**Screening of tin-doped crystals: maximum gap near the Fermi level and distance to the site's neighbours**

Calculations with r2SCAN in the unnamed code provided the maximum gap near the Fermi level and distance to the site's neighbours of 15 tin-doped crystals, which are presented in the following table.

| crystal | crystal structure | defect | max. gap near the Fermi level (eV) | mean distance to neighbours (Å) |
|---|---|---|---|---|
| Ga2TeSe2 | I4_1md | Sn-doped, cell of 40 atoms | 1.0 | 2.7885 |
| AlIn3Se4 | – | Sn-doped, sheet, cell of 24 atoms | 0.8 | 2.7746 |
| Al6Ge5 | R-3c | Sn-doped, cell of 44 atoms | 0.5 | 2.7743 |
| InP | zinc blende | Sn-doped, cell of 32 atoms | 0.7 | 2.7312 |
| ZnSb | Pbca | Sn-doped, cell of 32 atoms | 0.2 | 2.7257 |
| InS | Pnnm | Sn-doped, cell of 32 atoms | 1.0 | 2.6792 |
| GaSb | zinc blende | Sn-doped, cell of 32 atoms | 0.4 | 2.6136 |
| PbTiO3 | P4mm | Sn-doped, cell of 40 atoms | 1.7 | 2.6111 |
| MgSiO3 | R-3 | Sn-doped, cell of 70 atoms | 3.9 | 2.3351 |
| AlBO3 | R-3c | Sn-doped, cell of 40 atoms | 3.5 | 2.1860 |
| ScGaIn2O6 | R3 | Sn-doped, cell of 40 atoms | 2.8 | 2.0820 |
| TiZnO3 | R-3 | Sn-doped, cell of 40 atoms | 3.5 | 2.0657 |
| AlAgO2 | R-3m | Sn-doped, cell of 28 atoms | 1.4 | 2.0548 |
| CaGe2O5 | Pbam | Sn-doped, cell of 32 atoms | 3.6 | 2.0362 |
| Na3VO4 | I-42m | Sn-doped, +2.4% biaxial strain in the (001) plane, cell of 32 atoms | 3.9 | 1.9568 |

Averaged over the 8 crystals that contain oxygen, the maximum gap near the Fermi level is 3.0 eV. The remaining crystals average 0.7 eV. An inverse relation between maximum gap near the Fermi level and distance to the site's neighbours is apparent. Crystals whose maximum gap near the Fermi level is larger generally have a smaller distance to the site's neighbours, though not in every case. An exception is Sn-doped Ga2TeSe2. Its maximum gap near the Fermi level (1.0 eV) is larger than that of Sn-doped GaSb (0.4 eV), yet its distance to the site's neighbours, 2.7885 Å, is larger than the 2.6136 Å of Sn-doped GaSb.